Using UPET, the elastic constant C13 and bulk modulus of the 14 crystals of space group R-3m collected in this table were computed with PET-MAD-S 1.6. The mean atomic mass is not a calculated result but follows directly from the chemical formula.

```
crystal    C13 (GPa)  mean atomic mass (u)  bulk modulus (GPa)
GeSn4Te5       30.44                118.55                  39
Tl4C3          32.81                121.94                  69
CdPbSe2        42.58                119.39                  57
Lu2Y           23.39                146.28                  41
GaAgO2         73.85                 52.40                 150
KScTe2          8.08                 84.81                  24
KSn2As2        17.52                 85.27                  37
CsRbH2          6.06                 55.10                  11
Mo2SiC        247.42                 58.00                 207
NaAgCl2        29.93                 50.44                  36
CdPb3S4        47.87                107.78                  61
VMoC2         192.36                 42.73                 264
NaYS2          24.11                 44.00                  49
ScAl2GaN4      76.07                 28.08                 240
```

Crystals with a higher bulk modulus tend to have a higher elastic constant C13 as well. Compared with NaAgCl2, Lu2Y has a higher bulk modulus (41 GPa vs. 36 GPa) and still a lower elastic constant C13 (23.39 GPa vs. 29.93 GPa), contrary to the trend.

Likewise, NaYS2 shows the higher bulk modulus when compared with GeSn4Te5 (49 GPa and 39 GPa, respectively), but its elastic constant C13 is lower (24.11 GPa against 30.44 GPa). Splitting the table into the 3 crystals that contain carbon and the rest gives mean values of bulk modulus of 180 GPa and 68 GPa, respectively. Across the table, the bulk modulus ranges from 11 GPa for CsRbH2 to 264 GPa for VMoC2.